Below you'll find 18 crystals that contain cobalt with their formation energy, mean nearest-neighbour distance and maximum atomic spin moment. These are calculated values. The method was LDA, run in VASP. The mean atomic mass is not a result of the calculations. It follows from the formula.

```
crystal,structure,mean atomic mass (u),formation energy (eV/atom),mean nearest-neighbour distance (Å),max. spin moment of an atom (μB)
Sr2MnCoO6,P4/mmm,38.51,-2.376,2.0124,2.19
Al2CoPt,Heusler,76.99,-0.806,2.5410,0.60
Co3RuSi4,R3,48.78,-0.705,2.2943,0.09
Co2PdSi3,P4mm,51.42,-0.517,2.3088,0.16
MnFe2CoB2,Fmm2,41.20,-0.400,2.0826,1.35
MnCoAs,P4/nmm,62.93,-0.221,2.3229,2.58
Co3Pd3Sn2,R3m,91.68,-0.107,2.5029,1.58
CoNi6Pt7,C2/m,126.90,-0.074,2.5768,1.76
FeCo2Ni,P4/mmm,58.10,-0.007,2.4274,2.31
Co2Ni,CdI2 type,58.85,0.005,2.4003,1.53
CoPtIr,P3m1,148.74,0.043,2.5288,1.34
CoRu5,P-6m2,94.05,0.049,2.5563,0.87
CoPd,P-3m1,82.68,0.075,2.4634,1.72
CoRh,Fd-3m,80.92,0.107,2.5625,1.57
ZnCo2Au,C2/m,95.05,0.141,2.5033,1.36
Zn2Co4AgAu,P2_1/m,83.92,0.188,2.4918,1.36
CoCu,Cmmm,61.24,0.203,2.3751,1.38
InTlCo4,P-6m2,92.49,0.416,2.4618,1.30
```

Sorting by maximum atomic spin moment doesn't bring the mean atomic mass into any clear order. The largest maximum atomic spin moment belongs to MnCoAs, with 2.58 μB. The smallest belongs to Co3RuSi4, with 0.09 μB.